# Exercise: net spin moment per atom, degree of spin polarisation near the Fermi level and density of states near the Fermi level across crystals of space group I4mm

In this exercise we work with 11 crystals of space group I4mm, whose net spin moment per atom, degree of spin polarisation near the Fermi level and density of states near the Fermi level were computed at the r2SCAN level in VASP 6.6.1. Before these calculations, all structures were relaxed with a different method, PBE. Unlike the other columns, the mean atomic mass comes from the chemical formula, not from the calculations.

<table>
<tr><th>crystal</th><th>net moment per atom (μB)</th><th>degree of spin polarisation (%)</th><th>mean atomic mass (u)</th><th>DOS within 0.2 eV of the Fermi level (states/eV per atom)</th></tr>
<tr><td>MnFeCo</td><td>2.53</td><td>42.8</td><td>57</td><td>0.7</td></tr>
<tr><td>FeCoNi</td><td>1.79</td><td>68.8</td><td>58</td><td>0.8</td></tr>
<tr><td>CoNiCu</td><td>0.82</td><td>62.5</td><td>60</td><td>0.7</td></tr>
<tr><td>SmCuBiO4</td><td>0.69</td><td>86.6</td><td>70</td><td>0.7</td></tr>
<tr><td>LaNdCuO4</td><td>0.40</td><td>88.1</td><td>59</td><td>0.7</td></tr>
<tr><td>Nb2VCN2</td><td>0.29</td><td>39.7</td><td>46</td><td>0.5</td></tr>
<tr><td>PrInPdO4</td><td>0.25</td><td>95.1</td><td>61</td><td>1.2</td></tr>
<tr><td>K2OsBrCl5</td><td>0.22</td><td>100.0</td><td>58</td><td>0.5</td></tr>
<tr><td>K2OsI5Br</td><td>0.22</td><td>99.8</td><td>109</td><td>0.3</td></tr>
<tr><td>NaLaVO4</td><td>0.14</td><td>99.3</td><td>40</td><td>0.5</td></tr>
<tr><td>NaLuVO4</td><td>0.14</td><td>99.9</td><td>45</td><td>0.5</td></tr>
</table>

Degree of spin polarisation near the Fermi level and net spin moment per atom tend to move in opposite directions here, a higher degree of spin polarisation near the Fermi level mostly coming with a smaller net spin moment per atom. Compare FeCoNi with Nb2VCN2. With 68.8 % against 39.7 %, FeCoNi has the higher degree of spin polarisation near the Fermi level, and still its net spin moment per atom is larger: 1.79 μB against 0.29 μB.

Turning to K2OsBrCl5 and NaLaVO4, we meet another exception. The degree of spin polarisation near the Fermi level is higher for K2OsBrCl5 (100.0 %) than for NaLaVO4 (99.3 %), yet the net spin moment per atom of K2OsBrCl5 is larger, at 0.22 μB compared with 0.14 μB for NaLaVO4. If only the 3 crystals that contain cobalt are taken, the mean degree of spin polarisation near the Fermi level is 58.0 %. Without them it is 88.6 %. The degree of spin polarisation near the Fermi level ranges from 39.7 % for Nb2VCN2 up to 100.0 % for K2OsBrCl5. Whether every one of these crystals can actually be made is not shown by such calculations. Some exist only on paper.